**Minimum direct gap, surface energy, ionisation energy and electron affinity of films that contain aluminium from calculation**

All values of minimum direct gap, surface energy, ionisation energy and electron affinity in the table refer to 19 films that contain aluminium and were computed with VASP at the PBE level.

```
crystal             crystal structure    film  minimum direct gap (eV)  surface energy (J/m²)  ionisation energy (eV)  electron affinity (eV)
Al2BN3(100)                    Cmc2_1   4.5 Å                      1.7                    2.7                     4.5                   2.783
AlN(11-20)                   wurtzite  11.0 Å                      2.9                    2.2                     5.8                   2.856
Ga3AlN4(010)                       Cm   6.4 Å                      1.9                    1.8                     5.9                   3.928
AlB2N3(100)                      Imm2   5.5 Å                      2.9                    1.7                     5.7                   3.092
TaAlN2O(010)                       Cc  12.2 Å                      1.4                    1.5                     5.1                   3.768
ScAlIn2N4(010)                     Cm   3.4 Å                      1.6                    1.1                     4.9                   3.308
YAl3N4(11-20)                    P3m1   8.2 Å                      2.1                    1.1                     4.5                   2.374
ScAlN2(100)                      C2/m  13.1 Å                      1.1                    1.0                     4.0                   2.980
Al2GaP3(010)                     Imm2  11.7 Å                      1.8                    0.9                     5.6                   4.244
AlAuO2(10-10)                P6_3/mmc   7.6 Å                      1.6                    0.8                     4.8                   4.595
Al2GaAsP2(010)                   Imm2   7.9 Å                      1.7                    0.8                     5.4                   4.196
AlAs(110)                 zinc blende  12.2 Å                      1.6                    0.7                     5.3                   4.295
Al5GaAs6(10-10)                  P31m   6.1 Å                      1.3                    0.7                     5.4                   4.503
Al2SbAs(100)                    P-4m2  10.6 Å                      1.0                    0.6                     4.9                   4.390
AlGa4As5(010)                      Cm   8.2 Å                      1.2                    0.6                     5.0                   3.949
Al3Ga2Sb4As(11-20)                R3m   6.5 Å                      0.3                    0.5                     4.9                   4.709
AlGaO3(100)                      C2/m   6.0 Å                      3.1                    0.4                     7.2                   4.111
AlGaAsN(11-20)                   P3m1   5.4 Å                      0.8                    0.4                     5.1                   4.631
AlNO4(100)                        I-4   4.6 Å                      3.2                   -0.8                     7.7                   4.667
```

Across the table, the electron affinity generally runs opposite to the surface energy: where the surface energy is higher, the electron affinity is usually smaller. This trend does not hold for every pair, however. Of AlAuO2(10-10) and AlGaO3(100), AlAuO2(10-10) has the higher surface energy (0.8 J/m² against 0.4 J/m²), yet its electron affinity (4.595 eV) is larger than that of AlGaO3(100) (4.111 eV).

The largest electron affinity in the table is found for Al3Ga2Sb4As(11-20), at 4.709 eV, and the smallest for YAl3N4(11-20), at 2.374 eV. Averaged over the 10 crystals that contain nitrogen, the electron affinity is 3.439 eV, compared with 4.332 eV for the others.